**Table of volume per atom and density for crystals of space group R3m that contain oxygen**

For 17 crystals of space group R3m that contain oxygen we computed the volume per atom and density at the r2SCAN+D3(BJ)-ATM level in the unnamed plane-wave code. The results are given in the following table. The mean atomic mass in the table comes straight from the formula, not from the calculations.

\begin{tabular}{lrrr}
\hline
crystal & volume per atom (Å³) & density (g/cm³) & mean atomic mass (u) \\
\hline
KClO3 & 15.8 & 2.58 & 24.51 \\
K2BrClO6 & 16.2 & 2.96 & 28.95 \\
Mg3ZnSiSnO8 & 10.4 & 4.72 & 29.51 \\
MgZnO2 & 11.7 & 4.31 & 30.42 \\
NaNbO3 & 12.4 & 4.40 & 32.78 \\
KBrO3 & 16.5 & 3.35 & 33.40 \\
Ga2O3 & 10.1 & 6.14 & 37.49 \\
RbKNb2O6 & 13.2 & 5.10 & 40.64 \\
Zn3CdSiSnO8 & 11.1 & 6.22 & 41.67 \\
BaSrTi2O6 & 12.4 & 5.59 & 41.67 \\
NaMoSO & 13.5 & 5.15 & 41.75 \\
RbBrO3 & 17.6 & 4.03 & 42.67 \\
InGaZnO4 & 11.6 & 6.43 & 44.85 \\
CsKNb2O6 & 14.0 & 5.39 & 45.38 \\
ZnCdO2 & 13.8 & 6.32 & 52.45 \\
Ba3TaNbO8 & 17.3 & 6.01 & 62.60 \\
RbTaO3 & 13.2 & 7.93 & 62.88 \\
\hline
\end{tabular}

For the density, the range runs from 2.58 g/cm³ for KClO3 up to 7.93 g/cm³ for RbTaO3. Crystals with a higher mean atomic mass tend to have a higher density as well, though not in every case. One exception is RbBrO3 compared with Ga2O3: RbBrO3 has the higher mean atomic mass of the two (42.67 u against 37.49 u), yet its density is lower (4.03 g/cm³ against 6.14 g/cm³). A volume per atom of 17.6 Å³, against 10.1 Å³ for Ga2O3, is what makes RbBrO3 the less dense crystal, despite its heavier atoms. If we take only the 3 crystals that contain bromine, the mean density is 3.45 g/cm³. For the rest it is 5.45 g/cm³.